We calculated the density, elastic constant C13 and elastic constant C11 of 12 crystals of three elements with PET-OMat-S in UPET. The results are collected in the table below.

| crystal | structure | density (g/cm³) | C13 (GPa) | C11 (GPa) |
|---|---|---|---|---|
| NaLiS2 | P6_3/mmc | 1.97 | 3.5 | 23 |
| SiGe2Pb | R3m | 5.79 | 29.0 | 77 |
| CuBS2 | R3m | 3.90 | 69.8 | 83 |
| Cu6TeS5 | P3m1 | 4.95 | 65.9 | 85 |
| CoAgSn | I4/mmm | 9.18 | 80.5 | 124 |
| Al3CoN | R3m | 3.94 | 80.3 | 136 |
| Ti3NiRh2 | P-3m1 | 7.75 | 139.1 | 215 |
| Co2Cu2Ag | R-3m | 9.20 | 84.8 | 245 |
| SiSnC2 | R3m | 5.30 | 57.7 | 323 |
| Hf2VO6 | P-3m1 | 8.97 | 198.0 | 396 |
| MgSiO3 | R-3 | 3.68 | 68.1 | 417 |
| HfNbN2 | P4/mmm | 10.96 | 128.8 | 418 |

The table shows a tendency for the density to increase with the elastic constant C13. Some crystals do not fit this tendency. CuBS2 and SiGe2Pb do not follow this tendency. CuBS2 has the higher elastic constant C13 (69.8 GPa against 29.0 GPa), but its density is lower (3.90 g/cm³ against 5.79 g/cm³). Among these crystals, the elastic constant C13 ranges from 3.5 GPa for NaLiS2 to 198.0 GPa for Hf2VO6.